**The reflectance at 589 nm and elastic constant C11 of crystals of three elements**

For 6 crystals of three elements, the reflectance at 589 nm and elastic constant C11 were calculated with r2SCAN using VASP, and the results are gathered in the following table.

| crystal | reflectance at 589 nm (%) | C11 (GPa) |
|---|---|---|
| MgGeP2 (I-42d) | 30.8 | 114 |
| AlAgO2 (R-3m) | 17.6 | 321 |
| GdGaO3 (cubic perovskite) | 14.8 | 378 |
| CdHgS2 (P4/mmm) | 30.2 | 119 |
| AgGaS2 (I-42d) | 22.0 | 91 |
| TiSnO3 (P4mm) | 22.6 | 197 |

The elastic constant C11 and the reflectance at 589 nm tend to run in opposite directions here: a higher elastic constant C11 usually goes together with a lower reflectance at 589 nm. The comparison between CdHgS2 and AgGaS2 does not fit this picture. The elastic constant C11 of CdHgS2 is 119 GPa, higher than the 91 GPa of AgGaS2, but the reflectance at 589 nm of CdHgS2 is higher, at 30.2 % compared with 22.0 %.